This table contains volume per atom, Debye temperature and density of 10 crystals of three elements, computed at the PBEsol level with VASP.

```
crystal      structure  volume per atom (Å³)  elastic Debye temperature (K)  density (g/cm³)
Sc3AlN4          Pm-3m                 10.61                            941              4.3
AlGaAu            P4mm                 17.91                            224              9.1
NaAsSe2           R-3m                 22.65                            284              4.7
Ga2Se2S             Cm                 23.27                            246              4.7
Ba3MgS4          Pm-3m                 29.11                            280              4.0
ZnCdTe2          I-42d                 30.89                            189              5.8
SrAl2Te4          I422                 32.01                            197              4.8
K4Br3F           Pm-3m                 32.35                            192              2.7
K2IF            P4/mmm                 34.54                            177              2.7
NaSrSb    half-Heusler                 36.11                            198              3.6
```

Crystals with a higher Debye temperature mostly have a smaller volume per atom. An exception is seen for NaSrSb and ZnCdTe2: NaSrSb has the higher Debye temperature of the two (198 K against 189 K), yet its volume per atom is larger (36.11 Å³ against 30.89 Å³). The Debye temperature ranges from 177 K for K2IF to 941 K for Sc3AlN4. Among the listed crystals, 3 contain aluminium. Their mean Debye temperature is 454 K, compared with 224 K for the rest.